**Computed band gap and effective electron mass for crystals of space group I-4**

For each of 15 crystals of space group I-4, the table gives the band gap and effective electron mass, computed with mBJ using the VASP code. Before any of these values were calculated, the structures were relaxed using r2SCAN.

```
crystal	band gap (eV)	electron mass (mₑ)
GaIn4Sb5	0.370	0.02
Mg2GeSnAs4	1.439	0.14
AlInAg2Te4	1.390	0.16
BeCdGe2As4	0.937	0.25
Al2CdSe4	3.135	0.25
CdAgAuSiS4	1.618	0.26
CdCuAgSiS4	1.711	0.28
AlGaCdS4	3.690	0.31
YAlGa2N4	3.259	0.32
Al2CdS4	4.013	0.34
NaCdAgSiS4	2.827	0.35
BaSrZrSnO6	5.176	0.53
BaZrHfPbO6	4.424	0.54
InAsS4	2.861	1.11
BaCaZrHfO6	4.992	1.32
```

A larger band gap tends to go with a larger effective electron mass in this table. The comparison of Al2CdS4 with InAsS4 goes against the trend. With 4.013 eV to 2.861 eV, Al2CdS4 has the larger band gap, but with 0.34 mₑ to 1.11 mₑ, its effective electron mass is the smaller of the two. Those 3 crystals that contain zirconium come out at 4.864 eV for the mean band gap, and the remaining crystals at 2.271 eV. For band gap, BaSrZrSnO6 sits at the upper end of the table with 5.176 eV and GaIn4Sb5 at the lower end with 0.370 eV. A similar band gap need not mean a similar effective electron mass. NaCdAgSiS4 and InAsS4 are all but level on band gap, at 2.827 eV and 2.861 eV, but their effective electron mass comes to 0.35 mₑ and 1.11 mₑ respectively.